### Computed mean nearest-neighbour distance and density of crystals of two elements

The following table holds the mean nearest-neighbour distance and density of 8 crystals of two elements. Each value was obtained from an r2SCAN+SOC calculation in VASP 6.6.1.

```
crystal,mean nearest-neighbour distance (Å),density (g/cm³)
Li3Pt (Fm-3m),2.612,6.5
SiSn (wurtzite),2.605,4.5
YRh (CsCl type),2.961,8.0
MgHf (R-3m),3.050,7.7
NbS (NiAs type),2.536,6.6
GaP (zinc blende),2.361,4.1
CdTe (zinc blende),2.840,5.6
LiCl (rock salt),2.554,2.1
```

Of all crystals in the table, MgHf has the largest mean nearest-neighbour distance, at 3.050 Å. The smallest mean nearest-neighbour distance belongs to GaP, at 2.361 Å. The density and the mean nearest-neighbour distance mostly rise together in this table. One exception is NbS. Its density of 6.6 g/cm³ exceeds the 4.5 g/cm³ of SiSn, but its mean nearest-neighbour distance (2.536 Å) is smaller than that of SiSn (2.605 Å).